**Crystals that contain thallium: Fermi velocity and density of states near the Fermi level**

This table holds calculated Fermi velocity and density of states near the Fermi level for 9 crystals that contain thallium. The method is PBEsol, and the program is FLEUR. All structures were first relaxed with PBE. The calculations here then started from them. The column with the mean atomic mass needs no calculation. The formula fixes it.

\begin{tabular}{lrrrr}
\hline
crystal & structure & mean Fermi velocity (×10⁵ m/s) & DOS within 0.2 eV of the Fermi level (states/eV per atom) & mean atomic mass (u) \\
\hline
Tl2CO & P3m1 & 4.3 & 0.22 & 109.2 \\
TlCdAg2 & Pmm2 & 10.0 & 0.31 & 133.1 \\
NaTl & Fd-3m & 6.6 & 0.41 & 113.7 \\
AlTlSeS & P4/mmm & 8.1 & 0.43 & 85.6 \\
GaTlSeS & P4/mmm & 8.5 & 0.44 & 96.3 \\
TlBi2 & P6/mmm & 10.2 & 0.49 & 207.4 \\
InTlSeS & P4/mmm & 7.2 & 0.50 & 107.6 \\
CaTl & CsCl type & 9.0 & 0.52 & 122.2 \\
La3Tl & Cu3Au type & 2.8 & 1.49 & 155.3 \\
\hline
\end{tabular}

The Fermi velocity ranges from 2.8 ×10⁵ m/s for La3Tl up to 10.2 ×10⁵ m/s for TlBi2. Between the Fermi velocity and the mean atomic mass there is no clear pattern here. The Fermi velocity does not change monotonically down the group: AlTlSeS 8.1 ×10⁵ m/s, GaTlSeS 8.5 ×10⁵ m/s, InTlSeS 7.2 ×10⁵ m/s.